# Computed values of formation energy, density and volume per atom for crystals that contain boron

The table below lists the formation energy, density and volume per atom of 11 crystals that contain boron, as calculated with PBEsol in the unnamed code.

| crystal | formation energy (eV/atom) | density (g/cm³) | volume per atom (Å³) |
|---|---|---|---|
| FeCo3B4 (Pm) | -0.46 | 7.572 | 7.562 |
| ScVB2O6 (R-3) | -2.70 | 3.779 | 9.383 |
| ReMoB2 (P2/c) | -0.35 | 12.572 | 10.031 |
| ReMoB2 (I-4m2) | -0.34 | 12.562 | 10.039 |
| ScInB2O6 (R-3) | -2.60 | 4.513 | 10.206 |
| UWB4 (Cmmm) | -0.51 | 12.564 | 10.245 |
| B4AsP3 (R3m) | -0.33 | 3.641 | 12.034 |
| Ga3BAs2N2 (Pm) | -0.17 | 6.020 | 13.717 |
| Ga3BP2N2 (Pm) | -0.26 | 4.572 | 14.072 |
| Ga3BSb2N2 (Pm) | -0.14 | 6.179 | 16.512 |
| In2BAsP2 (Cm) | -0.02 | 5.059 | 20.641 |

As a rule, though not without exceptions, the volume per atom is larger for those crystals whose formation energy is higher. The trend does not hold for FeCo3B4 and ScInB2O6: although FeCo3B4 has the higher formation energy of the two (-0.46 eV/atom against -2.60 eV/atom), its volume per atom of 7.562 Å³ is smaller than the 10.206 Å³ of ScInB2O6. The formation energy ranges from -2.70 eV/atom for ScVB2O6 to -0.02 eV/atom for In2BAsP2.